All values in the table are calculated results: the ionisation energy, band gap and electron affinity of 12 films that contain tellurium, obtained with PBE in GPAW. The geometries were relaxed first, using PBEsol, and then kept fixed for these calculations.

```
crystal          crystal structure    film  ionisation energy (eV)  band gap (eV)  electron affinity (eV)
YAgTe2(100)                P-42_1m  13.8 Å                     5.3          0.886                    4.44
Te8Se(100)                      C2  14.8 Å                     4.7          0.528                    4.15
InTe(101)                   I4/mcm   8.1 Å                     4.2          0.225                    4.00
CdTe(10-10)               wurtzite  11.9 Å                     5.3          1.353                    3.90
PbTe(001)                rock salt   9.6 Å                     4.5          0.773                    3.68
BeTe(110)              zinc blende  17.8 Å                     5.2          1.558                    3.62
ZnTe(110)              zinc blende   8.6 Å                     5.1          1.971                    3.17
LiAgTe(110)           half-Heusler   9.2 Å                     4.3          1.211                    3.11
HgCdTe2(11-20)                P3m1   4.6 Å                     5.2          2.135                    3.07
NaInTe2(101)                I4/mcm   5.4 Å                     4.3          1.248                    3.02
CsInTe3(010)                P2_1/c  13.3 Å                     4.2          1.224                    3.00
Mg2Zn2Te3S(010)                 Cm   4.3 Å                     5.8          3.000                    2.80
```

Crystals with a larger band gap mostly have a smaller electron affinity. ZnTe(110) and CsInTe3(010) depart from this pattern. The band gap is larger for ZnTe(110) (1.971 eV) than for CsInTe3(010) (1.224 eV), yet the electron affinity of ZnTe(110), at 3.17 eV, is larger than the 3.00 eV found for CsInTe3(010). Of all the crystals in the table, Mg2Zn2Te3S(010) has the largest band gap (3.000 eV) and InTe(101) the smallest (0.225 eV).